The 6 crystals of space group I-42d that contain sulfur in this table are compared by density, formation energy and lattice parameter c. The calculations used PET-OMAD-S+D3(BJ) and were run in UPET. Unlike the calculated properties, the mean atomic mass requires nothing beyond the formula.

| crystal | density (g/cm³) | mean atomic mass (u) | formation energy (eV/atom) | c (Å) |
|---|---|---|---|---|
| MgCdS2 | 3.6 | 50.21 | -1.082 | 11.392 |
| CuInS2 | 5.0 | 60.62 | -0.552 | 10.960 |
| AlCuS2 | 3.7 | 38.66 | -0.882 | 10.349 |
| AgGaS2 | 4.9 | 60.43 | -0.572 | 10.335 |
| Be2SeS | 3.6 | 32.26 | -0.972 | 9.857 |
| SiS2 | 2.5 | 30.74 | -0.774 | 8.788 |

MgCdS2 has the largest lattice parameter c in the table (11.392 Å). The smallest lattice parameter c is found for SiS2 (8.788 Å). There is a general tendency for the lattice parameter c to be larger where the mean atomic mass is higher. Compare CuInS2 (mean atomic mass 60.62 u, lattice parameter c 10.960 Å) with MgCdS2 (mean atomic mass 50.21 u, lattice parameter c 11.392 Å). The mean atomic mass is higher for CuInS2, but the lattice parameter c is smaller, contrary to the tendency.